The density and volume per atom of 9 crystals of two elements were calculated with PBE, using VASP, and are collected in the table. The mean atomic mass is not a result of the calculations but follows directly from the chemical formula.

```
crystal  structure  density (g/cm³)  volume per atom (Å³)  mean atomic mass (u)
PtGe     NiAs type            12.68                  17.5                   134
Ho3N        P4/mmm             8.67                  24.4                   127
ScBi     CsCl type             8.14                  25.9                   127
RhO         P4/mmm             9.39                  10.5                    59
HfSi5        F-43m             5.96                  14.8                    53
Mo2Si5      P6/mmm             5.64                  14.0                    47
Si5Sn        P-62m             4.13                  17.4                    43
Mg7Te           C2             2.63                  23.5                    37
BF            Amm2             2.06                  12.0                    15
```

In most cases, the density is higher where the mean atomic mass is higher. Comparing ScBi with RhO gives a counterexample. The mean atomic mass of ScBi (127 u) exceeds that of RhO (59 u), while the density of ScBi (8.14 g/cm³) is lower than that of RhO (9.39 g/cm³). ScBi has heavier atoms than RhO and is nonetheless less dense. The explanation is its larger volume per atom, 25.9 Å³ against 10.5 Å³, since density is the mean atomic mass over the volume per atom.